### Crystals of space group P-6m2: shear modulus, elastic constant C33 and density

So what we're looking at is shear modulus, elastic constant C33 and density for 13 crystals of space group P-6m2, all calculated with MACE-MPA-0+D3(BJ) in MACE.

```
crystal    shear modulus (GPa)  C33 (GPa)  density (g/cm³)
ScAlAg2O4                   56     394.29             5.83
MgSc2SiO6                   48     266.99             3.70
Hf2SO                       40     311.96            12.08
Lu2GaInO6                   66     214.21             8.15
AlInAg2O4                   47     395.19             6.75
WMoTe4                      28      54.79             8.91
Ga2InCuO4                   62     357.13             6.53
Ga2SeS                      22      44.90             4.42
Lu2AlGaO6                   81     244.96             7.80
In2SeS                      20      52.52             4.92
AlGaB2N4                    46      68.98             3.33
WMoSe4                      38      79.52             8.05
Y4As2Se3                    15      92.19             5.07
```

Knowing the density of a crystal in this table doesn't really tell you much about its elastic constant C33. The density spans from 3.33 g/cm³ for AlGaB2N4 up to 12.08 g/cm³ for Hf2SO.